The table below lists the mean nearest-neighbour distance, band gap and density of 7 crystals that contain cadmium, as calculated with r2SCAN in the unnamed plane-wave code. The mean atomic mass is included for reference. It is derived from the composition, not calculated.

<table>
<tr><th>crystal</th><th>structure</th><th>mean nearest-neighbour distance (Å)</th><th>mean atomic mass (u)</th><th>band gap (eV)</th><th>density (g/cm³)</th></tr>
<tr><td>Ca3CdF8</td><td>Pm-3m</td><td>2.3479</td><td>32</td><td>5.889</td><td>3.99</td></tr>
<tr><td>Mg2Zn3CdO6</td><td>P31m</td><td>1.9788</td><td>38</td><td>1.737</td><td>5.04</td></tr>
<tr><td>CdSnS2</td><td>P4/mmm</td><td>2.8092</td><td>74</td><td>0.000</td><td>5.51</td></tr>
<tr><td>ZnCd5Se6</td><td>C2</td><td>2.6185</td><td>92</td><td>0.555</td><td>6.17</td></tr>
<tr><td>ZnCdTeSe</td><td>Cm</td><td>2.5725</td><td>96</td><td>0.653</td><td>5.57</td></tr>
<tr><td>LaCdGe</td><td>P6_3mc</td><td>2.8686</td><td>108</td><td>0.000</td><td>6.95</td></tr>
<tr><td>Cd5Te4Se</td><td>R3m</td><td>2.7821</td><td>115</td><td>0.834</td><td>5.64</td></tr>
</table>

With 2.8686 Å, LaCdGe shows the largest mean nearest-neighbour distance of the set, while Mg2Zn3CdO6, with 1.9788 Å, shows the smallest. A tendency can be seen for the mean nearest-neighbour distance to be smaller in those crystals whose band gap is larger. One departure from this pattern concerns Ca3CdF8 and Mg2Zn3CdO6. The band gap of Ca3CdF8 is larger (5.889 eV against 1.737 eV), while its mean nearest-neighbour distance is larger (2.3479 Å against 1.9788 Å).